The following electron affinity, ionisation energy and minimum direct gap values were obtained from Quantum ESPRESSO 7.5 calculations with PBE+D2. The set comprised 6 films that contain oxygen. The structures were not relaxed in these runs. They had been relaxed earlier with PBEsol.

<table>
<tr><th>crystal</th><th>crystal structure</th><th>film</th><th>electron affinity (eV)</th><th>ionisation energy (eV)</th><th>minimum direct gap (eV)</th></tr>
<tr><td>MgO(001)</td><td>rock salt</td><td>6.3 Å</td><td>1.72</td><td>5.23</td><td>3.5</td></tr>
<tr><td>NaLiAl2O4(010)</td><td>C2/m</td><td>7.1 Å</td><td>2.13</td><td>5.25</td><td>3.1</td></tr>
<tr><td>LiNbO3(0001)</td><td>R-3</td><td>9.5 Å</td><td>2.66</td><td>6.74</td><td>4.1</td></tr>
<tr><td>NaNO2(100)</td><td>Imm2</td><td>7.1 Å</td><td>3.08</td><td>5.53</td><td>2.6</td></tr>
<tr><td>ZrO2(100)</td><td>–</td><td>8 Å, O at the surface</td><td>3.67</td><td>7.30</td><td>3.6</td></tr>
<tr><td>Zr3Se2O4(100)</td><td>–</td><td>8 Å, Se at the surface</td><td>4.97</td><td>5.66</td><td>1.0</td></tr>
</table>

As a rule, where the electron affinity was larger, the ionisation energy was higher too. Against the tendency, NaNO2(100) shows a larger electron affinity than LiNbO3(0001) (3.08 eV vs. 2.66 eV), while its ionisation energy is lower (5.53 eV vs. 6.74 eV). ZrO2(100) came out with the highest ionisation energy, 7.30 eV. At the other end, MgO(001) gave 5.23 eV.